We calculated the volume per atom, Poisson's ratio and shear modulus of 17 crystals that contain lead with rev-vdW-DF2 in VASP. The results are collected in the table below. Unlike the other columns, the mean atomic mass is fixed by the formula and needs no calculation.

| crystal | structure | volume per atom (Å³) | mean atomic mass (u) | Poisson's ratio | shear modulus (GPa) |
|---|---|---|---|---|---|
| PbO | Pmn2_1 | 19.076 | 111.60 | 0.369 | 6.90 |
| TiPbBr6 | P312 | 32.762 | 91.81 | 0.328 | 4.38 |
| ZrPbBr6 | P312 | 34.595 | 97.23 | 0.320 | 4.32 |
| SnPbCl4 | R-3m | 30.027 | 77.95 | 0.317 | 7.70 |
| SnPb3O6 | R3 | 16.601 | 83.63 | 0.304 | 24.81 |
| CdPbCl4 | P2/m | 27.713 | 76.90 | 0.301 | 8.99 |
| GePbO2 | P4mm | 16.508 | 77.96 | 0.299 | 19.59 |
| PbS | NiAs type | 26.793 | 119.63 | 0.296 | 25.79 |
| PbSe | NiAs type | 29.712 | 143.09 | 0.294 | 23.18 |
| SnPbI4 | R-3m | 41.650 | 138.92 | 0.285 | 6.96 |
| SnPbO2 | P4mm | 18.980 | 89.48 | 0.268 | 19.97 |
| SnPbO2 | P4/nmm | 19.311 | 89.48 | 0.265 | 18.16 |
| PbS | rock salt | 26.515 | 119.63 | 0.265 | 31.69 |
| Pb4TeSe3 | Pm-3m | 30.793 | 149.16 | 0.263 | 26.73 |
| Pb2TeSe | P4/mmm | 32.116 | 155.24 | 0.258 | 26.09 |
| Pb4Te3Se | Pm-3m | 33.374 | 161.32 | 0.253 | 25.56 |
| PbTe | rock salt | 34.574 | 167.40 | 0.248 | 25.19 |

As a rule of thumb for this table, the higher the shear modulus, the lower the Poisson's ratio. Not every pair of crystals follows it. SnPb3O6 and SnPbI4 do not follow this tendency. SnPb3O6 has the higher shear modulus (24.81 GPa against 6.96 GPa), but its Poisson's ratio is higher (0.304 against 0.285). The Poisson's ratio is highest for PbO, at 0.369, and lowest for PbTe, at 0.248.